**Calculated values of maximum zone-centre phonon frequency without LO shift, Debye temperature, Poisson's ratio and volume per atom across crystals of space group Pmm2**

The table below lists the maximum zone-centre phonon frequency without LO shift, Debye temperature, Poisson's ratio and volume per atom of 14 crystals of space group Pmm2, calculated with PET-OMat-S in UPET.

```
crystal       max. phonon at Γ, no LO shift (cm⁻¹)  elastic Debye temperature (K)  Poisson's ratio  volume per atom (Å³)
TaNb3N4                                        645                         700.59            0.227                 11.07
TaNbN2                                         569                         651.69            0.228                 11.03
Al3BAsP3                                       619                         525.57            0.261                 18.98
TaWMo2P4                                       431                         505.56            0.236                 14.90
MnFeCo2Ni4                                     281                         469.07            0.289                 11.11
FeCo6Pd                                        300                         452.86            0.262                 11.40
Co4Ni5Cu3                                      275                         435.64            0.319                 11.06
Mn2FeNi4Pt                                     280                         389.95            0.261                 12.02
Fe3Ni4Pd2Pt3                                   253                         353.35            0.115                 13.14
Zr4SiGe3                                       324                         339.69            0.297                 21.37
TiAlRu6                                        321                         319.39            0.389                 14.10
AlTlAsP                                        385                         261.46            0.279                 25.72
In2Ni3Pd3Sb2                                   274                         224.94            0.389                 17.78
Ag12Sn3Sb                                      137                         165.45            0.396                 19.55
```

Crystals with a higher Debye temperature generally have a lower Poisson's ratio, although the trend is not without exceptions. Compare Al3BAsP3 with Fe3Ni4Pd2Pt3: the former has the higher Debye temperature, at 525.57 K against 353.35 K, but its Poisson's ratio of 0.261 is higher than the 0.115 of Fe3Ni4Pd2Pt3. The comparison of MnFeCo2Ni4 with Mn2FeNi4Pt also runs counter to the trend. With 469.07 K, MnFeCo2Ni4 has the higher Debye temperature (the value for Mn2FeNi4Pt is 389.95 K), but its Poisson's ratio of 0.289 is higher than the 0.261 obtained for Mn2FeNi4Pt.